### Calculated maximum gap near the Fermi level and distance to the site's neighbours for bismuth-doped crystals that contain selenium

For 17 bismuth-doped crystals that contain selenium we calculated maximum gap near the Fermi level and distance to the site's neighbours with r2SCAN, using the unnamed code, and collected the results in the table.

```
crystal       crystal structure                             defect  max. gap near the Fermi level (eV)  mean distance to neighbours (Å)
InAg2BSe4                   I-4         Bi-doped, cell of 32 atoms                                0.38                            2.373
BaScCuSe3                  Cmcm         Bi-doped, cell of 36 atoms                                0.57                            2.602
GaCuSe2                   I-42d         Bi-doped, cell of 32 atoms                                0.25                            2.623
Ga2TeSe2                 I4_1md         Bi-doped, cell of 30 atoms                                0.87                            2.716
CdCu2SnSe4                I-42m         Bi-doped, cell of 32 atoms                                0.31                            2.762
Zn2CdHgSe2S2                 Pm         Bi-doped, cell of 32 atoms                                1.21                            2.774
Cu2HgSnSe4                I-42m         Bi-doped, cell of 40 atoms                                0.23                            2.792
GeSn2Se5S                     –  Bi-doped, sheet, cell of 27 atoms                                0.79                            2.798
MgSe                zinc blende         Bi-doped, cell of 54 atoms                                1.85                            2.806
InCuSe2                   I-42d         Bi-doped, cell of 32 atoms                                0.28                            2.819
ZrPtSnSe6                     –  Bi-doped, sheet, cell of 36 atoms                                0.95                            2.844
Pb7Se2S5                    P-1         Bi-doped, cell of 28 atoms                                0.58                            2.908
WTeSe                         –  Bi-doped, sheet, cell of 36 atoms                                0.27                            2.927
Sn3TeSe8                      –  Bi-doped, sheet, cell of 36 atoms                                0.55                            2.942
Sb4Te4SeS                    P1         Bi-doped, cell of 30 atoms                                0.41                            3.034
Pb3SeS2                  I4/mmm         Bi-doped, cell of 30 atoms                                0.37                            3.125
Pb4TeSe3                   Cmmm         Bi-doped, cell of 32 atoms                                0.32                            3.170
```

For these crystals, the maximum gap near the Fermi level and the distance to the site's neighbours show no evident connection.